# Calculated mean nearest-neighbour distance, density of states near the Fermi level and density for a set of crystals that contain strontium

For 12 crystals that contain strontium, the mean nearest-neighbour distance, density of states near the Fermi level and density were computed with PBE in CP2K. The table shows them. The mean atomic mass in the table is not a calculated result. It follows from the formula.

```
crystal,structure,mean atomic mass (u),mean nearest-neighbour distance (Å),DOS within 0.2 eV of the Fermi level (states/eV per atom),density (g/cm³)
SrIn4,I4/mmm,109.38,3.0972,0.30,5.90
SrGa2,P6/mmm,75.69,2.8544,0.46,4.70
SrGa4,I4/mmm,73.30,2.7824,0.26,5.50
SrCo2As2,I4/mmm,71.07,2.5337,0.63,6.34
SrAlGe,P-6m2,62.41,2.8303,0.41,3.95
Sr2HfRuO6,P4/mmm,55.08,2.1791,0.47,6.88
Sr2RuS2O2,Imm2,53.20,2.3281,0.47,4.71
Sr2ZrRuO6,C2/m,46.35,2.1342,0.27,5.73
SrCuO2,Cmcm,45.79,2.0621,0.18,5.05
SrAl2Si2,P-3m1,39.55,2.6638,0.11,2.89
SrVO3,cubic perovskite,37.31,2.0974,0.34,5.33
SrCuH3,cubic perovskite,30.84,2.0415,0.05,4.78
```

On the whole, the mean nearest-neighbour distance is larger where the mean atomic mass is higher. Not every pair follows the tendency. Sr2HfRuO6 has a higher mean atomic mass than SrAl2Si2 (55.08 u against 39.55 u), yet its mean nearest-neighbour distance of 2.1791 Å is smaller than the 2.6638 Å of SrAl2Si2.